## Computed values of density and formation energy for crystals that contain nitrogen

This table contains 11 crystals that contain nitrogen together with their density and formation energy. None of the values were taken from elsewhere, since I calculated all of them with LDA in Quantum ESPRESSO.

\begin{tabular}{lrr}
\hline
crystal & density (g/cm³) & formation energy (eV/atom) \\
\hline
YScN2 (Pmmn) & 5.399 & -2.1543 \\
Y2ScGaN4 (R3m) & 6.043 & -1.6278 \\
HfNb2VN4 (P2/m) & 9.718 & -1.5809 \\
Al3BN4 (P3m1) & 3.339 & -1.4404 \\
TiMoN2 (P-3m1) & 7.578 & -1.4273 \\
Ti3MoN2 (Imm2) & 6.218 & -1.3832 \\
Ta2N (R-3m) & 16.151 & -1.0102 \\
Al3SbN4 (P-43m) & 4.475 & -0.8558 \\
Al2GaAsN2 (I-4m2) & 4.547 & -0.6912 \\
Sn3N4 (I-43d) & 6.826 & 0.0426 \\
GaBiN2 (P3m1) & 8.349 & 0.0707 \\
\hline
\end{tabular}

I found the highest density for Ta2N, at 16.151 g/cm³, while the lowest belongs to Al3BN4, at 3.339 g/cm³. Comparing the density with the formation energy, I did not see a consistent pattern in these crystals.